Crystals that contain oxygen: minimum direct gaps

We calculated the minimum direct gaps of 9 crystals that contain oxygen with PBE+U, using Quantum ESPRESSO, and collected the results in the table below. The geometries used here had been relaxed with PBE first. Unlike the other columns, the mean atomic mass needs no calculation. The formula gives it.

```
crystal,structure,mean atomic mass (u),minimum direct gap (eV)
Ba2SrHf3O9,P-3m1,69,3.96
SrTi2PbO6,Pmm2,49,3.39
Sr2TiSnO6,I4/m,44,2.90
Ba2SrTi3O9,P3m1,43,2.79
AlGaCu2O4,P-3m1,36,2.77
YMg2NbO6,Cc,33,3.62
SrCaTi2O6,P4/mmm,32,2.44
TiSiO4,Cmmm,23,1.35
Mg2SiO4,I4/mmm,20,4.31
```

By minimum direct gap, Mg2SiO4 comes out on top with 4.31 eV and TiSiO4 at the bottom with 1.35 eV. In this set, the mean atomic mass and the minimum direct gap seem to vary independently of each other. Crystals that contain titanium (5 of them) average 2.57 eV in minimum direct gap, against 3.67 eV for the remainder.